For 8 crystals that contain hydrogen we calculated the minimum direct gap, bulk modulus and static permittivity with PBEsol, using Quantum ESPRESSO. The results are collected in the table below.

```
crystal         structure  minimum direct gap (eV)  bulk modulus (GPa)  static relative permittivity
Cs2PtH6             Fm-3m                    3.783               13.89                          5.83
AgHF2                R-3m                    1.440               45.23                          6.63
LiHF2                R-3m                    8.299               50.67                          7.02
YHF2               P4/mmm                    4.024               60.09                          7.29
LiHO                  R3m                    4.708               50.70                          7.75
BaH2                 Pnma                    3.164               32.25                         10.61
LaH2F              P6/mmm                    2.335               60.78                         13.87
CsSrH3   cubic perovskite                    2.534               20.94                         18.42
```

There is no clear connection here between static permittivity and minimum direct gap. Of the crystals listed, LiHF2 has the largest minimum direct gap (8.299 eV) and AgHF2 has the smallest minimum direct gap (1.440 eV).